Calculated band gap, density, lattice parameter b and lattice parameter a for crystals of space group P2/m

The table lists the band gap, density, lattice parameter b and lattice parameter a of 6 crystals of space group P2/m, all calculated with r2SCAN+D4 in VASP 6.6.1. Whether each of these crystals can be made is not something these calculations can decide, and some of them have so far existed only on paper.

| crystal | band gap (eV) | density (g/cm³) | b (Å) | a (Å) |
|---|---|---|---|---|
| CaCdI4 | 2.78 | 4.70 | 4.366 | 7.03 |
| BiSbTe3 | 0.51 | 6.92 | 4.339 | 7.53 |
| Bi4Te4SeS | 0.61 | 7.40 | 4.282 | 7.42 |
| CaCdBr4 | 3.64 | 4.21 | 4.112 | 6.37 |
| GaInCu2O4 | 0.91 | 6.38 | 3.123 | 5.45 |
| GaInAg2O4 | 0.79 | 7.28 | 3.121 | 5.44 |

On the whole, the lattice parameter b is larger where the lattice parameter a is larger, although the rule is not strict. One exception is BiSbTe3, which has a larger lattice parameter a than CaCdI4 (7.53 Å against 7.03 Å) but a smaller lattice parameter b (4.339 Å against 4.366 Å). At 7.53 Å, the lattice parameter a of BiSbTe3 is the largest in the table. At the other end stands GaInAg2O4, whose lattice parameter a of 5.44 Å is the smallest.